**Worked example: work function, net spin moment per atom and density of states near the Fermi level of films with (001) faces**

For this exercise we calculated the work function, net spin moment per atom and density of states near the Fermi level of 9 films with (001) faces with PBEsol, using SIESTA, and collected the results in the table. Before the calculations, all structures were relaxed with a different method, PBE.

```
crystal          crystal structure                     film  work function (eV)  net moment per atom (μB)  DOS within 0.2 eV of the Fermi level (states/eV per atom)
Ti3Al2Cu(001)                 P2/m                    6.8 Å               4.218                     0.001                                                        1.4
Ni3Pd2(001)                   Immm                    6.8 Å               4.517                     0.582                                                        1.8
MnCu5(001)                    P2/m                   12.7 Å               4.755                     0.629                                                        0.4
FeB(001)                      Pnma                    8.0 Å               4.676                     0.899                                                        0.6
Fe2CuAuBi2(001)              P-4m2                    7.6 Å               3.761                     0.937                                                        1.1
FeGe(001)                    P2_13                    4.7 Å               4.468                     1.067                                                        0.8
MnGe(001)                    P2_13                    9.5 Å               4.257                     1.158                                                        0.7
Cr3Se4(001)                   C2/m                   11.4 Å               4.820                     1.429                                                        0.4
Fe2Co(001)                       –  12 Å, Fe at the surface               4.589                     2.359                                                        0.8
```

Crystals with a higher density of states near the Fermi level mostly have a smaller work function, although this is a tendency rather than a strict rule. The tendency does not hold for Ni3Pd2(001) and Fe2CuAuBi2(001). The density of states near the Fermi level of Ni3Pd2(001) is higher, 1.8 states/eV per atom against 1.1 states/eV per atom, but its work function, 4.517 eV, is larger than that of Fe2CuAuBi2(001), 3.761 eV.